# Table of distance to the site's neighbours and change in volume per atom for carbon-doped crystals that contain nitrogen

The values in this table are distance to the site's neighbours and change in volume per atom for 16 carbon-doped crystals that contain nitrogen, calculated in SevenNet at the SevenNet-l3i5 level.

| crystal | crystal structure | defect | mean distance to neighbours (Å) | change in volume (%) |
|---|---|---|---|---|
| Ga2AsN | P3m1 | C-doped, cell of 32 atoms | 2.054 | -0.70 |
| Y3Sc2Al2N7 | R3m | C-doped, cell of 42 atoms | 2.242 | 0.18 |
| ScGa2N3 | P6_3mc | C-doped, cell of 48 atoms | 2.037 | 0.19 |
| Al2PN | P3m1 | C-doped, cell of 36 atoms | 1.995 | 0.28 |
| HfN | rock salt | C-doped, cell of 54 atoms | 2.244 | 0.29 |
| InAlN2 | R3m | C-doped, cell of 28 atoms | 2.037 | 0.41 |
| AlGa2In3N6 | Cm | C-doped, cell of 36 atoms | 2.011 | 0.45 |
| TaNbN | P31m | C-doped, cell of 27 atoms | 2.183 | 0.48 |
| Al2GaN3 | P3m1 | C-doped, cell of 48 atoms | 1.924 | 0.49 |
| ZrHf3Ti2N6 | Pm | C-doped, cell of 24 atoms | 2.209 | 0.50 |
| Zr2AlN | P6_3/mmc | C-doped, cell of 32 atoms | 2.292 | 0.59 |
| LaY2N3 | P-3m1 | C-doped, cell of 24 atoms | 2.574 | 0.73 |
| BN | I-4m2 | C-doped, −2% biaxial strain in the (001) plane, cell of 32 atoms | 1.558 | 0.81 |
| Si3Ge3N8 | R3 | C-doped, cell of 28 atoms | 1.834 | 0.85 |
| Ca2NCl | P-3m1 | C-doped, cell of 36 atoms | 2.507 | 1.05 |
| Si2GeN4 | R3m | C-doped, cell of 28 atoms | 1.888 | 1.10 |

The distance to the site's neighbours is largest for C-doped LaY2N3, with 2.574 Å, and smallest for C-doped BN, with 1.558 Å. In this table there is no clear relation between the change in volume per atom and the distance to the site's neighbours.